Using MS2 in GPAW 26.7.0, we obtain the minimum direct gaps of 14 crystals of two elements. The table below lists the results. Before these calculations, the crystal structures are relaxed with r2SCAN. The mean atomic mass in the table is not a result of the calculations but follows from the formula.

<table>
<tr><th>crystal</th><th>mean atomic mass (u)</th><th>minimum direct gap (eV)</th></tr>
<tr><td>PbTe (rock salt)</td><td>167</td><td>0.768</td></tr>
<tr><td>OsSb2 (Pnnm)</td><td>145</td><td>0.794</td></tr>
<tr><td>GaSb (P4_2/mnm)</td><td>96</td><td>0.379</td></tr>
<tr><td>CdSe (NiAs type)</td><td>96</td><td>0.325</td></tr>
<tr><td>Bi2O3 (P-4b2)</td><td>93</td><td>0.552</td></tr>
<tr><td>Bi2O3 (P-42_1c)</td><td>93</td><td>1.696</td></tr>
<tr><td>HfO2 (fluorite)</td><td>70</td><td>4.025</td></tr>
<tr><td>SnO2 (fluorite)</td><td>50</td><td>1.858</td></tr>
<tr><td>InF3 (R-3c)</td><td>43</td><td>4.665</td></tr>
<tr><td>ZrO2 (fluorite)</td><td>41</td><td>4.115</td></tr>
<tr><td>NaCl (rock salt)</td><td>29</td><td>5.950</td></tr>
<tr><td>TiO2 (fluorite)</td><td>27</td><td>2.246</td></tr>
<tr><td>Na3P (P6_3/mmc)</td><td>25</td><td>0.903</td></tr>
<tr><td>AlN (zinc blende)</td><td>20</td><td>4.575</td></tr>
</table>

The minimum direct gap is largest for NaCl, at 5.950 eV, and smallest for CdSe, at 0.325 eV. The table shows a general tendency for the mean atomic mass to decrease as the minimum direct gap increases, although not in every case. An exception is HfO2: its minimum direct gap of 4.025 eV is larger than that of Na3P (0.903 eV), while its mean atomic mass of 70 u is higher than that of Na3P (25 u). The series TiO2 2.246 eV, ZrO2 4.115 eV, HfO2 4.025 eV replaces one element by the next one down its group, but the minimum direct gap does not change in one direction throughout.